We calculated the mean nearest-neighbour distance, elastic constant C33, minimum optical phonon frequency and elastic constant C11 of 9 crystals of space group P4mm with SevenNet-0+D3(BJ) in SevenNet, and the table collects the results.

| crystal | mean nearest-neighbour distance (Å) | C33 (GPa) | min. optical phonon at Γ (cm⁻¹) | C11 (GPa) |
|---|---|---|---|---|
| MgSn5O6 | 2.18 | 15 | 10.5 | 83 |
| LaBiI2O2 | 2.71 | 32 | 50.8 | 86 |
| MgPbO2 | 2.10 | 22 | 155.3 | 104 |
| ZrPbI2O2 | 2.58 | 43 | 51.5 | 110 |
| BaZrI2O2 | 2.62 | 30 | 43.6 | 115 |
| SrZrI2O2 | 2.57 | 34 | 55.1 | 122 |
| CaZrI2O2 | 2.53 | 26 | 60.1 | 127 |
| BaTaNO2 | 2.15 | 169 | 116.3 | 341 |
| SrTaNO2 | 2.12 | 228 | 88.3 | 361 |

Of all entries, SrTaNO2 has the highest elastic constant C33 (228 GPa) and MgSn5O6 has the lowest (15 GPa). A higher elastic constant C11 tends to go with a higher elastic constant C33 in this table. The tendency does not hold for CaZrI2O2 and ZrPbI2O2. Although CaZrI2O2 has the higher elastic constant C11, 127 GPa compared with 110 GPa, its elastic constant C33 of 26 GPa is lower than the 43 GPa of ZrPbI2O2.